The following table holds calculated work function and density of states near the Fermi level for 8 films that contain tungsten. SIESTA 5.4.2 was used with LDA for all of them. The structures used here come from an earlier relaxation with PBEsol.

```
crystal        crystal structure    film  work function (eV)  DOS within 0.2 eV of the Fermi level (states/eV per atom)
WMoSi3Ge(010)               Amm2   4.6 Å                4.56                                                        0.7
Ru3W(0001)              P6_3/mmc   6.5 Å                4.92                                                        1.1
AgW4(110)                 I4/mmm   6.8 Å                5.00                                                        1.0
WMo2(10-10)            CdI2 type  11.5 Å                4.00                                                        0.7
W3Mo2(010)                  Fmmm   8.9 Å                4.75                                                        0.8
NbWSi4(100)                 C2/m  16.0 Å                4.34                                                        0.4
Mn2AlW(110)              Heusler   6.2 Å                4.81                                                        1.0
WSiGe(110)                  I4mm  11.5 Å                4.48                                                        0.6
```

The work function and the density of states near the Fermi level tend to rise together. There may be exceptions. An exception is WSiGe(110). Its work function of 4.48 eV is larger than the 4.00 eV of WMo2(10-10). Its density of states near the Fermi level of 0.6 states/eV per atom is lower than the 0.7 states/eV per atom of WMo2(10-10).